**Table of density of states near the Fermi level and substitution energy for gold-doped crystals**

The values of density of states near the Fermi level and substitution energy shown here for 11 gold-doped crystals come from LDA calculations carried out in VASP.

| crystal | crystal structure | defect | DOS within 0.4 eV of the Fermi level (states/eV per atom) | substitution energy (eV) |
|---|---|---|---|---|
| Hg2TeS | R3m | Au-doped, cell of 28 atoms | 0.2 | 0.6 |
| AlCu | C2/m | Au-doped, cell of 30 atoms | 0.2 | -0.1 |
| LiAg7 | Fm-3m | Au-doped, cell of 32 atoms | 0.3 | -0.2 |
| NiSi2 | fluorite | Au-doped, cell of 24 atoms | 0.3 | 2.5 |
| Al2Cu | I4/mcm | Au-doped, cell of 24 atoms | 0.3 | -0.2 |
| PtSn2 | fluorite | Au-doped, cell of 24 atoms | 0.4 | 1.1 |
| Al6CuIrMo | I4mm | Au-doped, cell of 36 atoms | 0.4 | -0.8 |
| Ti2Ag | I4/mmm | Au-doped, cell of 27 atoms | 0.8 | -0.9 |
| CoNiCu2 | P4mm | Au-doped, −3.6% biaxial strain in the (001) plane, cell of 36 atoms | 0.9 | 0.5 |
| TiNbCo4 | F-43m | Au-doped, cell of 24 atoms | 1.3 | 1.1 |
| Ni | fcc | Au-doped, cell of 27 atoms | 1.5 | 0.7 |

In this set, Au-doped Ti2Ag has the lowest substitution energy, at -0.9 eV, and Au-doped NiSi2 the highest substitution energy, at 2.5 eV. We see no consistent pattern between the density of states near the Fermi level and the substitution energy among these entries.

The defects are neutral, and their energies are for atoms exchanged with the pure elements.